The table lists the band gap and density of 8 crystals of space group Pnnm that contain boron. All values were calculated with PBE in VASP 6.6.1.

\begin{tabular}{lrr}
\hline
crystal & band gap (eV) & density (g/cm³) \\
\hline
CaLi4B2O6 & 4.81 & 2.32 \\
CrB4 & 0.00 & 4.30 \\
Mg3B2Se6 & 1.31 & 3.91 \\
Mg3B2S6 & 1.79 & 2.33 \\
RuB4 & 0.00 & 5.81 \\
In2B & 0.00 & 6.77 \\
Mg3B2O6 & 5.18 & 3.01 \\
FeB4 & 0.00 & 4.59 \\
\hline
\end{tabular}

Compare CaLi4B2O6 and Mg3B2S6. Their density is almost equal, at 2.32 g/cm³ and 2.33 g/cm³. Their band gap differs, at 4.81 eV and 1.79 eV. The density and the band gap tend to move in opposite directions. A higher density usually goes with a smaller band gap. Mg3B2O6 and CaLi4B2O6 go against this trend. Mg3B2O6 has the higher density of the two, 3.01 g/cm³ against 2.32 g/cm³. Yet its band gap is larger: 5.18 eV against 4.81 eV.